**Properties of crystals of four elements: effective hole mass, band gap and effective electron mass**

Listed here are 7 crystals of four elements with their effective hole mass, band gap and effective electron mass. The values were calculated with RPBE, using GPAW. Before these calculations, the structures were relaxed with PBEsol.

| crystal | hole mass (mₑ) | band gap (eV) | electron mass (mₑ) |
|---|---|---|---|
| Sc2AlGaO6 (P-6m2) | 1.176 | 3.337 | 0.57 |
| LuYSi2O7 (C2) | 2.738 | 5.172 | 0.52 |
| ScAlBi2O6 (P-6m2) | 1.487 | 1.333 | 0.31 |
| SiGe2SnO8 (P2/m) | 1.460 | 1.844 | 0.26 |
| Al3GaIn4P8 (P3m1) | 0.318 | 1.468 | 0.20 |
| AlGa3In2N6 (P31m) | 0.409 | 1.364 | 0.15 |
| AlGa3In4P8 (P3m1) | 0.275 | 1.050 | 0.13 |

As a rule, though not without exceptions, the crystals whose effective electron mass is larger also have the larger effective hole mass. One exception is Sc2AlGaO6: its effective electron mass of 0.57 mₑ is larger than the 0.31 mₑ of ScAlBi2O6, but its effective hole mass, 1.176 mₑ, is smaller than that of ScAlBi2O6, 1.487 mₑ. A mean effective hole mass of 0.334 mₑ is found for the 3 crystals that contain indium, and one of 1.715 mₑ for the remainder.

Calculations of this kind do not show whether all of these crystals can be made, and some exist only on paper.